Crystals of space group Cm: mean nearest-neighbour distance and band gap

Calculations with AM05 in VASP 6.6.1 gave the mean nearest-neighbour distance and band gap shown here. The table contains 8 crystals of space group Cm. The column with the mean atomic mass comes from the formula alone.

\begin{tabular}{lrrr}
\hline
crystal & mean nearest-neighbour distance (Å) & mean atomic mass (u) & band gap (eV) \\
\hline
Ta2AsP & 2.5263 & 116.95 & 0.000 \\
Sn2Bi2Se5 & 2.8163 & 116.69 & 0.000 \\
AlGa2InSb2AsP & 2.4906 & 78.83 & 0.390 \\
Al5Sb4As & 2.6074 & 69.69 & 0.408 \\
AlGaSe3 & 2.4423 & 66.72 & 0.683 \\
NbN & 2.0965 & 53.46 & 0.000 \\
Y2AlGa3N6 & 1.9731 & 41.50 & 1.730 \\
AlGaS3 & 2.2917 & 38.58 & 1.278 \\
\hline
\end{tabular}

Crystals with a larger mean nearest-neighbour distance mostly have a higher mean atomic mass as well. This is a tendency, and exceptions occur. Against the trend, the mean atomic mass of Sn2Bi2Se5 is lower than that of Ta2AsP, at 116.69 u against 116.95 u. This holds although the mean nearest-neighbour distance of Sn2Bi2Se5 is larger, at 2.8163 Å against 2.5263 Å. The largest value of the mean nearest-neighbour distance is 2.8163 Å, for Sn2Bi2Se5. The smallest is 1.9731 Å, for Y2AlGa3N6.